The minimum direct gaps tabulated here were calculated for 8 crystals of three elements. The calculations used HISS and were run in the unnamed code. Prior to these calculations, all structures had been relaxed using HSE06+D3. Mean atomic masses are included for reference. They are fixed by the composition and do not come from the calculations.

| crystal | minimum direct gap (eV) | mean atomic mass (u) |
|---|---|---|
| H27C17S (P-1) | 3.84 | 5.85 |
| CaCl2O4 (Ccce) | 5.61 | 25.00 |
| FeC5O5 (C2/c) | 5.47 | 17.81 |
| YSiTe3 (P-31m) | 2.01 | 99.96 |
| GeSbTe3 (R-3) | 0.80 | 115.44 |
| Ga2SnI6 (R3) | 2.96 | 113.28 |
| NbBr2O (C2) | 2.51 | 67.18 |
| H27SeC17 (P-1) | 3.75 | 6.90 |

At 5.61 eV, the minimum direct gap of CaCl2O4 exceeds that of every other entry, and at 0.80 eV, the minimum direct gap of GeSbTe3 is below all the rest. The mean atomic mass and the minimum direct gap broadly move in opposite directions: entries whose mean atomic mass is higher mostly have a minimum direct gap that is smaller. An exception is CaCl2O4 compared with H27C17S: although the mean atomic mass of CaCl2O4 is higher (25.00 u against 5.85 u), its minimum direct gap is larger (5.61 eV against 3.84 eV). The minimum direct gaps of GeSbTe3 and Ga2SnI6, at 0.80 eV and 2.96 eV, are well apart, even though their mean atomic masses are nearly equal at 115.44 u and 113.28 u. The 3 crystals that contain oxygen have a mean minimum direct gap of 4.53 eV, against 2.67 eV for the rest.